## Screening of crystals that contain sulfur: effective hole mass, minimum direct gap and effective electron mass

The table below lists the effective hole mass, minimum direct gap and effective electron mass of 6 crystals that contain sulfur, calculated with PBE in PySCF. Prior to these calculations, all structures were relaxed with PBEsol.

<table>
<tr><th>crystal</th><th>hole mass (mₑ)</th><th>minimum direct gap (eV)</th><th>electron mass (mₑ)</th></tr>
<tr><td>Pb3TeSeS (I4mm)</td><td>0.138</td><td>0.391</td><td>0.40</td></tr>
<tr><td>Cd5Se4S (R3m)</td><td>0.183</td><td>0.622</td><td>0.07</td></tr>
<tr><td>SrHf2PbS6 (Amm2)</td><td>0.413</td><td>1.059</td><td>0.42</td></tr>
<tr><td>CdS (zinc blende)</td><td>0.295</td><td>1.139</td><td>0.12</td></tr>
<tr><td>Al2SeS (Pmn2_1)</td><td>0.871</td><td>1.903</td><td>0.88</td></tr>
<tr><td>Cs2HgS2 (Pbam)</td><td>3.109</td><td>2.338</td><td>0.53</td></tr>
</table>

A positive relation between minimum direct gap and effective hole mass is apparent. Crystals whose minimum direct gap is larger generally have a larger effective hole mass, though not in every case. An exception is CdS. Its minimum direct gap (1.139 eV) is larger than that of SrHf2PbS6 (1.059 eV), yet its effective hole mass, 0.295 mₑ, is smaller than the 0.413 mₑ of SrHf2PbS6. With a minimum direct gap of 2.338 eV, Cs2HgS2 stands at the top of the set. Pb3TeSeS stands at the bottom, with 0.391 eV.